The table below lists the maximum atomic spin moment and maximum gap near the Fermi level of 11 point defects in crystals that contain silicon, all calculated with SCAN in VASP. We took structures that had already been relaxed with PBE.

```
crystal     crystal structure                                             defect  max. spin moment of an atom (μB)  max. gap near the Fermi level (eV)
Si2GeN4                    Cc                 N-on-Ge antisite, cell of 28 atoms                             0.329                                0.78
Si3N4                   I-43d                          V-doped, cell of 28 atoms                             0.990                                0.98
SiC                  wurtzite                       Si vacancy, cell of 35 atoms                             0.365                                1.24
SnSiO4                 C222_1                       Si vacancy, cell of 23 atoms                             0.935                                1.60
Si3Ge3N8                   Pm         Si vacancy (site 2 of 3), cell of 27 atoms                             0.715                                1.61
Si2N2O                 Cmc2_1                         Ge-doped, cell of 40 atoms                             0.359                                2.71
Mg4Si3SnN8                 C2  Mg-on-Si antisite (site 2 of 2), cell of 32 atoms                             0.323                                2.71
Mg4SiSnO8                P2/m         Mg vacancy (5-fold site), cell of 27 atoms                             0.461                                3.11
SiGeO4                   P2_1                         Ga-doped, cell of 24 atoms                             0.207                                4.18
Si2GeO6                    C2                                             25% Al                             0.235                                4.37
SiO2                 P4_12_12                                             25% Ga                             0.164                                5.22
```

The maximum atomic spin moment is largest for V-doped Si3N4 (0.990 μB) and smallest for SiO2 with 25% Ga (0.164 μB). There is a general tendency for the maximum atomic spin moment to be smaller where the maximum gap near the Fermi level is larger. The Si vacancy in Si3Ge3N8 and the N-on-Ge antisite in Si2GeN4 run against this tendency. Although the maximum gap near the Fermi level of the Si vacancy in Si3Ge3N8 is larger, 1.61 eV as against 0.78 eV, its maximum atomic spin moment (0.715 μB) is larger than that of the N-on-Ge antisite in Si2GeN4 (0.329 μB).